Listed below are 16 films that contain phosphorus together with their mean nearest-neighbour distance and electron affinity. The values come from r2SCAN calculations performed in VASP 6.6.1.

```
crystal            crystal structure    film  mean nearest-neighbour distance (Å)  electron affinity (eV)
GaIn3P4(010)                      Cm   8.1 Å                                 2.43                     3.7
GaIn2AsP2(010)                  Imm2   6.1 Å                                 2.46                     4.3
In3SbAsP(010)                   Imm2   6.6 Å                                 2.64                     4.4
Al2GaIn2P5(11-20)                R3m   6.0 Å                                 2.37                     4.8
In4AsP3(010)                      Cm   4.2 Å                                 2.50                     3.5
Al2InBP4(11-20)                 P3m1   5.6 Å                                 2.21                     4.7
Al3As2P(100)                   I-4m2   4.0 Å                                 2.34                     3.6
ZnIn4P4S(11-20)                  R3m   8.2 Å                                 2.45                     3.9
AlGa2InP4(010)                    Cm   5.9 Å                                 2.35                     4.4
AlInP2(100)                   Pmn2_1   4.0 Å                                 2.34                     3.6
B3P2N(100)                      Imm2   6.0 Å                                 1.64                     4.5
Cd2PI(11-20)                    P3m1   6.5 Å                                 2.57                     3.7
AlGaAsP(11-20)                  P3m1   5.9 Å                                 2.36                     4.4
AlIn2SbP2(11-20)               P-3m1   3.8 Å                                 2.48                     4.7
AlIn2As2P(010)                  Imm2  12.5 Å                                 2.49                     3.8
Al3In2P5(11-20)                  R3m   4.0 Å                                 2.35                     3.6
```

Of all entries, Al2GaIn2P5(11-20) shows the largest electron affinity (4.8 eV). At the other end stands In4AsP3(010), with 3.5 eV. In this set of crystals, the mean nearest-neighbour distance shows no clear dependence on the electron affinity.